# Computed minimum direct gaps for a set of crystals that contain magnesium

Calculations with rSCAN in GPAW supply the minimum direct gaps of the 8 crystals that contain magnesium shown below. Structural relaxation preceded these calculations and was carried out with r2SCAN. The values of mean atomic mass are taken from the formula of each crystal and were not calculated.

```json
[
  {"crystal": "Mg3As2 (Pn-3m)", "minimum direct gap (eV)": 1.3, "mean atomic mass (u)": 45},
  {"crystal": "NaMgSb (P4/nmm)", "minimum direct gap (eV)": 1.6, "mean atomic mass (u)": 56},
  {"crystal": "Mg2ZnCdSe4 (Cm)", "minimum direct gap (eV)": 2.0, "mean atomic mass (u)": 68},
  {"crystal": "Mg2ZnCdS4 (Cm)", "minimum direct gap (eV)": 2.6, "mean atomic mass (u)": 44},
  {"crystal": "Mg2C3 (Pnnm)", "minimum direct gap (eV)": 3.0, "mean atomic mass (u)": 17},
  {"crystal": "MgZnO2 (R-3m)", "minimum direct gap (eV)": 3.7, "mean atomic mass (u)": 30},
  {"crystal": "Mg3WO6 (R-3)", "minimum direct gap (eV)": 3.8, "mean atomic mass (u)": 35},
  {"crystal": "Mg4ScAlO7 (P6_3/mmc)", "minimum direct gap (eV)": 4.3, "mean atomic mass (u)": 22}
]
```

At the upper end of the range in minimum direct gap stands Mg4ScAlO7, with 4.3 eV. At the lower end stands Mg3As2, with 1.3 eV. As a rule, the minimum direct gap and the mean atomic mass move in opposite directions in this table, although individual crystals may depart from this.

Compare Mg2ZnCdSe4 and Mg3As2: the minimum direct gap is larger for Mg2ZnCdSe4 (2.0 eV against 1.3 eV), whereas the mean atomic mass of Mg2ZnCdSe4 is higher (68 u against 45 u). This does not follow the tendency. The 3 crystals that contain oxygen have a mean minimum direct gap of 3.9 eV, while the remaining crystals have a mean of 2.1 eV.